For 12 crystals that contain selenium we ran PET-OMat-S+D3(BJ) calculations in UPET. The table shows the resulting density, Poisson's ratio, elastic constant C33 and bulk modulus.

| crystal | density (g/cm³) | Poisson's ratio | C33 (GPa) | bulk modulus (GPa) |
|---|---|---|---|---|
| Zr4Se3S5 (P3m1) | 4.63 | 0.2197 | 50.4 | 40 |
| ScAsTeSe2 (R3m) | 5.61 | 0.2371 | 66.7 | 46 |
| GaInSe2 (P-3m1) | 5.27 | 0.2772 | 41.3 | 30 |
| Zn3BeSeS3 (R3m) | 4.22 | 0.2913 | 144.3 | 77 |
| In2SeS (P6_3mc) | 5.07 | 0.2921 | 40.5 | 32 |
| Ge3SeS5 (P3m1) | 4.17 | 0.3011 | 40.9 | 44 |
| Zn2HgTe2Se (I-4m2) | 6.49 | 0.3226 | 65.7 | 49 |
| CsRbMgSe2 (P-4m2) | 3.84 | 0.3314 | 41.0 | 25 |
| ZnCd2Te2Se (P3m1) | 5.68 | 0.3480 | 78.7 | 45 |
| MgCd2Te2Se (P3m1) | 5.06 | 0.3639 | 66.9 | 42 |
| Mg5TeSe4 (I-4m2) | 3.45 | 0.3659 | 54.8 | 46 |
| Hg5TeSe4 (I-4m2) | 7.84 | 0.3676 | 54.6 | 46 |

If you compare pairs of crystals, the one with the higher elastic constant C33 mostly also has the higher bulk modulus. The tendency does not hold for MgCd2Te2Se and Hg5TeSe4. The elastic constant C33 of MgCd2Te2Se is 66.9 GPa and that of Hg5TeSe4 is 54.6 GPa, but the bulk modulus of MgCd2Te2Se (42 GPa) is lower than that of Hg5TeSe4 (46 GPa). Zn3BeSeS3 comes out on top in bulk modulus, at 77 GPa, while CsRbMgSe2 sits at the bottom with 25 GPa. Taking only the 3 crystals that contain zinc, the mean bulk modulus comes to 57 GPa. The rest of the table gives 39 GPa.